Calculated distance to the site's neighbours and density of states near the Fermi level for point defects in crystals that contain hafnium

All 15 point defects in crystals that contain hafnium in the table were run through VASP with LDA to obtain their distance to the site's neighbours and density of states near the Fermi level.

| crystal | crystal structure | defect | mean distance to neighbours (Å) | DOS within 0.4 eV of the Fermi level (states/eV per atom) |
|---|---|---|---|---|
| HfC | rock salt | 12.5% Nb | 2.25 | 0.170 |
| Hf4C3N | Pm-3m | O-doped, cell of 32 atoms | 2.33 | 0.180 |
| Zr2Hf5N7 | Immm | 7.14% O | 2.31 | 0.300 |
| HfTeSe | – | 25% Nb, sheet | 2.70 | 0.370 |
| Hf3CN2 | P-3m1 | B-doped, cell of 24 atoms | 2.27 | 0.255 |
| HfN | rock salt | V-doped, cell of 32 atoms | 2.21 | 0.299 |
| HfTaN2 | P-6m2 | O-doped, cell of 36 atoms | 2.24 | 0.316 |
| Hf3MoN4 | Pmn2_1 | 16.7% Nb | 2.20 | 0.350 |
| Hf8C5 | R-3m | 12.5% Zr | 2.27 | 0.427 |
| Hf3TaNb2N6 | P3m1 | Zr-doped, cell of 48 atoms | 2.23 | 0.299 |
| MgHfP2 | R-3m | Ge-doped, cell of 28 atoms | 2.67 | 0.247 |
| Hf3Si2 | P4/mbm | 8.33% Nb | 2.68 | 0.603 |
| HfTaC2 | P4/mmm | P-doped, cell of 32 atoms | 2.41 | 0.250 |
| HfNbCN | R3m | 25% O | 2.33 | 0.287 |
| HfAlN | Pmn2_1 | 25% C | 1.99 | 0.182 |

The largest distance to the site's neighbours in the table belongs to HfTeSe with 25% Nb (2.70 Å), the smallest distance to the site's neighbours to HfAlN with 25% C (1.99 Å). Across these crystals, distance to the site's neighbours and density of states near the Fermi level do not follow each other in any evident way. Although HfC with 12.5% Nb and Hf8C5 with 12.5% Zr hardly differ in distance to the site's neighbours (2.25 Å versus 2.27 Å), their density of states near the Fermi level values, 0.170 states/eV per atom and 0.427 states/eV per atom, are clearly different.